We calculated the layer spacing and minimum direct gap of 12 sheets that contain tellurium with PBE+D3(BJ), using VASP, and collect the values below.

| crystal | form | layer spacing (Å) | minimum direct gap (eV) |
|---|---|---|---|
| SbAsTeSe2 | 3 layers | 9.3628 | 0.32 |
| Sb2TeSe2 | parallel, Se over Se | 9.6124 | 0.41 |
| ScSb3Te5Se | 2 layers | 10.0148 | 0.42 |
| InSb3Te6 | 2 layers | 9.9435 | 0.48 |
| As2Te3 | 3 layers | 7.0159 | 0.53 |
| Bi2TeSe2 | turned 180°, Se over Te | 9.8814 | 0.79 |
| Sc2Te2Se | parallel, Te over Te | 9.7392 | 0.95 |
| InTe | turned 180°, Te over a hollow | 8.6014 | 0.96 |
| WTeSe | parallel, Se over W | 6.6277 | 1.00 |
| MoTe2 | turned 180°, Te over Mo | 6.8553 | 1.15 |
| GaTe | parallel, Te over Te | 9.0974 | 1.51 |
| WTeS | 3 layers | 6.4224 | 1.53 |

The minimum direct gap and the layer spacing tend to move in opposite directions. Where the minimum direct gap is larger, the layer spacing is mostly smaller. InSb3Te6 and SbAsTeSe2 go against this tendency. InSb3Te6 has the larger minimum direct gap (0.48 eV against 0.32 eV), yet its layer spacing, 9.9435 Å, is larger than that of SbAsTeSe2, 9.3628 Å. GaTe and WTeS have nearly the same minimum direct gap, 1.51 eV and 1.53 eV, but clearly different layer spacings, 9.0974 Å and 6.4224 Å. ScSb3Te5Se reaches the largest layer spacing in the table (10.0148 Å), while WTeS has the smallest (6.4224 Å).